## Results for crystals of space group P3m1, effective hole mass and band gap

Here are calculated values for 12 crystals of space group P3m1, covering effective hole mass and band gap, obtained with PBEsol using FLEUR. These calculations start from structures that had already been relaxed with r2SCAN. The mean atomic mass does not depend on the calculations at all, as it is fixed by the formula.

```
crystal,hole mass (mₑ),band gap (eV),mean atomic mass (u)
B2PN,0.33,0.3,17
SrAlSnH,0.20,0.6,59
LiSbS2,0.16,0.6,48
Al3SbAs2,0.22,0.7,59
AlInAsP,0.17,0.7,62
Mg2ZnCdO4,0.94,0.8,36
AlGa2As2P,0.14,1.0,58
TiSiC2,0.37,1.0,25
TiZnN2,0.41,1.0,35
Al2InAsP2,0.25,1.3,51
Zn2BeSe2S,0.31,1.8,55
MgZrN2,0.56,2.2,36
```

Looking at the effective hole mass, the extremes are Mg2ZnCdO4 at 0.94 mₑ and AlGa2As2P at 0.14 mₑ. On the whole, a larger effective hole mass goes along with a lower mean atomic mass in this set. This does not hold for Mg2ZnCdO4 and B2PN: the effective hole mass of Mg2ZnCdO4 is larger (0.94 mₑ compared with 0.33 mₑ), but its mean atomic mass is higher, 36 u against 17 u. The same happens with Al3SbAs2 and LiSbS2, where Al3SbAs2 has a larger effective hole mass of 0.22 mₑ against 0.16 mₑ for LiSbS2 and still ends up with a higher mean atomic mass, 59 u as opposed to 48 u. Taking only the 3 crystals that contain zinc, the average effective hole mass is 0.55 mₑ, compared with 0.27 mₑ for those that do not.